# Calculated density and density of states near the Fermi level of crystals of space group Immm

This table gives the density and density of states near the Fermi level of 7 crystals of space group Immm. The values come from SCAN calculations run in VASP.

```
crystal   density (g/cm³)  DOS within 0.2 eV of the Fermi level (states/eV per atom)
In3As2N               7.2                                                      0.238
LiSi                  1.5                                                      0.159
Nb2NiSi2              7.1                                                      0.262
In3Sb2N               7.2                                                      0.316
Nb2PtSi2              9.6                                                      0.324
Ba2CuO3               6.3                                                      0.114
LiGe                  3.4                                                      0.162
```

- As a rule, a higher density comes with a higher density of states near the Fermi level. The trend is clear but not strict.
- In3As2N and Nb2NiSi2 go against this tendency. In3As2N has the higher density of the two (7.2 g/cm³ against 7.1 g/cm³). Yet its density of states near the Fermi level is lower (0.238 states/eV per atom against 0.262 states/eV per atom).
- Nb2PtSi2 has the highest density, with 9.6 g/cm³. LiSi has the lowest, with 1.5 g/cm³.